Band gap and mean nearest-neighbour distance of single layers that contain selenium

The table below lists the band gap and mean nearest-neighbour distance of 12 single layers that contain selenium, all calculated with PBEsol in VASP 6.6.1.

| crystal | band gap (eV) | mean nearest-neighbour distance (Å) |
|---|---|---|
| Al2In2SeS3 | 2.193 | 2.3574 |
| VRe2Se2S4 | 0.000 | 2.3712 |
| ZrW3SeS7 | 0.000 | 2.4234 |
| ReWSe2S2 | 0.000 | 2.4247 |
| Nb2PdSe3S3 | 0.000 | 2.4308 |
| TaWSeS3 | 0.000 | 2.4329 |
| Ti4TeSe4S3 | 0.000 | 2.4677 |
| TaSeS | 0.000 | 2.5004 |
| W4Te3Se5 | 1.445 | 2.5707 |
| TiSn2Se6 | 0.000 | 2.6168 |
| Mo3Te5Se | 1.274 | 2.6243 |
| Zr4Te3SeS4 | 0.000 | 2.6334 |

No clear connection between the band gap and the mean nearest-neighbour distance was found in this set. The largest mean nearest-neighbour distance in the table was found for Zr4Te3SeS4 (2.6334 Å), the smallest mean nearest-neighbour distance for Al2In2SeS3 (2.3574 Å).